The table below lists the mean nearest-neighbour distance and minimum direct gap of 11 crystals that contain oxygen, as calculated with r2SCAN+SOC in the unnamed code. The mean atomic mass is not a result of the calculations but follows directly from the chemical formula.

| crystal | mean nearest-neighbour distance (Å) | minimum direct gap (eV) | mean atomic mass (u) |
|---|---|---|---|
| RbBiO2 (R-3m) | 2.5589 | 1.653 | 81.61 |
| KBiO2 (R-3m) | 2.5218 | 1.730 | 70.02 |
| Ba2ZrSnO6 (Fm-3m) | 2.2482 | 4.842 | 58.06 |
| SrHfO3 (cubic perovskite) | 2.2288 | 4.407 | 62.82 |
| CaHfO3 (cubic perovskite) | 2.2091 | 4.353 | 53.31 |
| Cd2SnO4 (Pbam) | 2.1283 | 1.148 | 58.22 |
| BaCaTi2O6 (Fm-3m) | 2.1268 | 2.226 | 36.91 |
| Li2NbBiO6 (P4/m) | 2.0702 | 0.646 | 41.18 |
| Hf3SnO8 (P-4m2) | 2.0432 | 3.287 | 65.18 |
| MgTiO3 (R-3) | 1.9004 | 4.074 | 24.03 |
| WO3 (Pbcn) | 1.7844 | 1.843 | 57.96 |

In these data the minimum direct gap shows no consistent dependence on the mean atomic mass. The minimum direct gap ranges from 0.646 eV for Li2NbBiO6 to 4.842 eV for Ba2ZrSnO6.